Work function and density of states near the Fermi level computed for films with (11-20) faces

Calculations with PW91 in GPAW 26.7.0 were carried out for 12 films with (11-20) faces, and the resulting work function and density of states near the Fermi level are tabulated below. The calculations were based on structures previously relaxed with PBE.

| crystal | crystal structure | film | work function (eV) | DOS within 0.2 eV of the Fermi level (states/eV per atom) |
|---|---|---|---|---|
| TaNbC2(11-20) | P-6m2 | 4.7 Å | 4.22 | 0.81 |
| PdPtTe2(11-20) | R3m | 6.0 Å | 4.93 | 0.66 |
| GaIr2Pb(11-20) | P-6m2 | 7.9 Å | 4.82 | 0.85 |
| ZnCd(11-20) | WC type | 8.7 Å | 3.99 | 0.41 |
| PtAs2(11-20) | CdI2 type | 9.0 Å | 4.82 | 0.59 |
| Mn2BiSb(11-20) | P-6m2 | 6.3 Å | 4.23 | 0.49 |
| Al4AuPd(11-20) | R-3m | 6.4 Å | 4.54 | 0.48 |
| MoSiC2(11-20) | P3m1 | 9.4 Å | 4.56 | 0.40 |
| Si3Ge4C(11-20) | P3m1 | 5.7 Å | 4.75 | 0.25 |
| NbN(11-20) | WC type | 5.9 Å | 4.05 | 0.62 |
| LuScBiSb(11-20) | R3m | 8.6 Å | 4.09 | 0.28 |
| TaVC(11-20) | P3m1 | 4.5 Å | 3.75 | 0.93 |

Among the crystals listed, the work function is largest for PdPtTe2(11-20) at 4.93 eV and smallest for TaVC(11-20) at 3.75 eV. No systematic connection between the work function and the density of states near the Fermi level can be made out from the values listed.